# Crystals of space group P-4m2 and their computed formation energy, density and volume per atom

For 14 crystals of space group P-4m2, the following table gives the formation energy, density and volume per atom. These values come from calculations with PBE, carried out in the unnamed code. The column for mean atomic mass stands apart from the rest, because it is determined by the formula rather than obtained from the calculations.

\begin{tabular}{lrrrr}
\hline
crystal & formation energy (eV/atom) & density (g/cm³) & volume per atom (Å³) & mean atomic mass (u) \\
\hline
HfTi3S8 & -1.04 & 4.235 & 18.9 & 48 \\
MgCdTe2 & -0.67 & 4.604 & 35.3 & 98 \\
HfSn3S8 & -0.46 & 4.676 & 23.4 & 66 \\
Ba3Sr3GaBiO2 & -1.36 & 5.428 & 30.2 & 99 \\
SrCa3Hg2Sn2 & -0.66 & 5.932 & 29.6 & 106 \\
Zr3HfSe8 & -1.07 & 6.203 & 24.2 & 90 \\
Zr2HfTiO8 & -3.24 & 6.648 & 11.2 & 45 \\
ScTaO4 & -3.03 & 7.428 & 10.8 & 48 \\
Sc2Fe3Ru3C2 & -0.23 & 7.779 & 12.5 & 58 \\
YTaO4 & -3.03 & 7.914 & 11.7 & 56 \\
LaTaO4 & -2.88 & 8.302 & 12.8 & 64 \\
Sc2Pd3Ru3C2 & -0.27 & 8.707 & 14.0 & 74 \\
Hf3VO8 & -3.03 & 9.033 & 10.9 & 60 \\
Nb3Co8Mo & -0.11 & 9.313 & 12.6 & 71 \\
\hline
\end{tabular}

Crystals with a larger volume per atom tend to have a higher mean atomic mass as well, although this is a tendency rather than a strict rule. HfTi3S8 and Hf3VO8 run against this tendency. HfTi3S8 has the larger volume per atom (18.9 Å³ against 10.9 Å³), while its mean atomic mass of 48 u is lower than the 60 u of Hf3VO8.